The values in this table are density and lattice parameter a for 12 crystals with the rock-salt structure, calculated in VASP 6.6.1 at the PBEsol level. The mean atomic mass in the table is not a calculated result. It follows directly from the formula.

\begin{tabular}{lrrr}
\hline
crystal & mean atomic mass (u) & density (g/cm³) & a (Å) \\
\hline
TiH & 24.44 & 4.57 & 4.14 \\
SrO & 51.81 & 5.09 & 5.13 \\
BaTe & 132.47 & 5.20 & 6.97 \\
YCu & 76.23 & 5.56 & 5.67 \\
BeTe & 68.31 & 6.07 & 5.31 \\
TlCl & 119.91 & 6.27 & 6.33 \\
ZnSe & 72.18 & 6.52 & 5.28 \\
EuSe & 115.47 & 7.08 & 6.01 \\
MoS & 64.00 & 7.24 & 4.90 \\
MoSe & 87.46 & 8.49 & 5.15 \\
HfSi & 103.29 & 9.23 & 5.30 \\
LuBi & 191.97 & 11.00 & 6.14 \\
\hline
\end{tabular}

The lattice parameter a and the mean atomic mass broadly move together here. A larger lattice parameter a usually means a higher mean atomic mass, though not in every case. BeTe goes against this. Its lattice parameter a is larger than that of MoSe (5.31 Å against 5.15 Å), yet its mean atomic mass is lower (68.31 u against 87.46 u). Looking at the lattice parameter a, the range runs from 4.14 Å for TiH up to 6.97 Å for BaTe.